What follows are the calculated Young's modulus and elastic constant C33 of 13 crystals that contain caesium. The method was PBE, and the program was VASP.

```
crystal             Young's modulus (GPa)  C33 (GPa)
CsAu3Se2 (P-3m1)                        7          7
CsRbI2 (R-3m)                          11         13
CsRbBr2 (R-3m)                         15         16
CsKI2 (P-3m1)                          11         18
Cs3Br2Cl (P-6m2)                       13         23
Cs2SnF6 (P-3m1)                        21         25
CsTlI2 (P4/mmm)                        12         27
CsRbBr2 (P4/mmm)                       17         30
Cs2GaAgCl6 (P-3m1)                     11         30
CsRbCl2 (P4/mmm)                       20         36
CsBa2AsCl2 (P-6m2)                     25         40
CsPbBr2Cl (P4/mmm)                     22         47
CsLaNF (R3m)                           55         75
```

The Young's modulus is highest for CsLaNF (55 GPa) and lowest for CsAu3Se2 (7 GPa). The elastic constant C33 and the Young's modulus mostly move together. A higher elastic constant C33 usually comes with a higher Young's modulus. The tendency does not hold for Cs2GaAgCl6 and CsRbBr2 (R-3m). Of the two, Cs2GaAgCl6 has the higher elastic constant C33, at 30 GPa compared with 16 GPa. But its Young's modulus of 11 GPa is lower than the 15 GPa of CsRbBr2 (R-3m).